Runs in the unnamed code with PBEsol gave the distance to the site's neighbours and change in volume per atom of the 10 point defects in crystals that contain calcium listed in the table.

<table>
<tr><th>crystal</th><th>crystal structure</th><th>defect</th><th>mean distance to neighbours (Å)</th><th>change in volume (%)</th></tr>
<tr><td>CaO</td><td>rock salt</td><td>12.5% Ge</td><td>2.6321</td><td>11.830</td></tr>
<tr><td>CaAl2O4</td><td>P2_1/m</td><td>Pb-doped, cell of 28 atoms</td><td>2.2530</td><td>7.117</td></tr>
<tr><td>CaTiO3</td><td>Pnma</td><td>P-doped, cell of 40 atoms</td><td>2.2849</td><td>4.591</td></tr>
<tr><td>Ca2Ga2O5</td><td>Ima2</td><td>25% Cd</td><td>2.1463</td><td>3.589</td></tr>
<tr><td>CaO2</td><td>C2/c</td><td>25% Y</td><td>2.3359</td><td>1.897</td></tr>
<tr><td>Ca3SiO</td><td>Imma</td><td>Bi-doped, cell of 40 atoms</td><td>3.3874</td><td>0.919</td></tr>
<tr><td>CaPdBN</td><td>P4/nmm</td><td>C-doped, cell of 32 atoms</td><td>1.4367</td><td>0.705</td></tr>
<tr><td>CaCO3</td><td>R-3c</td><td>N-doped, cell of 40 atoms</td><td>1.3069</td><td>0.591</td></tr>
<tr><td>Ca3SnO</td><td>Pm-3m</td><td>12.5% Bi</td><td>3.4180</td><td>0.247</td></tr>
<tr><td>CaCu2O3</td><td>Pmmn</td><td>16.7% H</td><td>1.6253</td><td>-4.150</td></tr>
</table>

At the top of the range for distance to the site's neighbours stood Ca3SnO with 12.5% Bi with 3.4180 Å, and at the bottom stood N-doped CaCO3 with 1.3069 Å. Comparing the change in volume per atom with the distance to the site's neighbours gave no clear pattern for this set.